## Table of maximum shift of a host atom and defect formation energy for point defects in crystals that contain iridium

MACE 0.3.16 calculations with MACE-MPA-0 supplied the maximum shift of a host atom and defect formation energy of the 11 point defects in crystals that contain iridium tabulated below.

```
crystal     crystal structure                                                                    defect  max. shift of a host atom (Å)  defect formation energy (eV)
Ir                        hcp                                         Ir interstitial, cell of 37 atoms                           1.10                           8.7
Al3CoCuIr                P4mm         Co-on-Al antisite (next to 6 Al, 4 Co and 4 Ir), cell of 24 atoms                           0.06                           1.7
SrIrO3                   Cmcm                                 O vacancy (4-fold site), cell of 29 atoms                           0.10                           3.7
Ir5Ru3                   Amm2                         Ru-on-Ir antisite (site 3 of 3), cell of 32 atoms                           0.01                          -0.1
Al4Co2NiIr               Pmm2                                       Co-on-Ni antisite, cell of 32 atoms                           0.02                           0.1
YCoIrSi2                I-4m2                                        Y-on-Co antisite, cell of 25 atoms                           0.29                           2.6
Pt6RhIr                 P-6m2                                Pt vacancy (site 1 of 2), cell of 23 atoms                           0.18                           0.9
ThIrSi3                  I4mm  Ar interstitial, −2% biaxial strain in the (001) plane, cell of 26 atoms                           0.15                           1.4
Al4CoCu2Ir               Cmm2                                Al vacancy (site 2 of 3), cell of 31 atoms                           0.10                           2.6
TiIrO4                   Cmmm                       O vacancy (next to 1 Ir and 2 Ti), cell of 23 atoms                           0.64                           3.2
Al4CuIr                  I422                                              Cu vacancy, cell of 23 atoms                           0.07                           0.9
```

In most cases, a crystal whose defect formation energy is higher also has a larger maximum shift of a host atom. Compared with the Pt vacancy in Pt6RhIr, the Co-on-Al antisite in Al3CoCuIr has a higher defect formation energy, 1.7 eV against 0.9 eV. Even so, its maximum shift of a host atom of 0.06 Å is smaller than that of the Pt vacancy in Pt6RhIr, 0.18 Å. For these energies, the defects are taken as neutral and atoms are exchanged with the pure elements.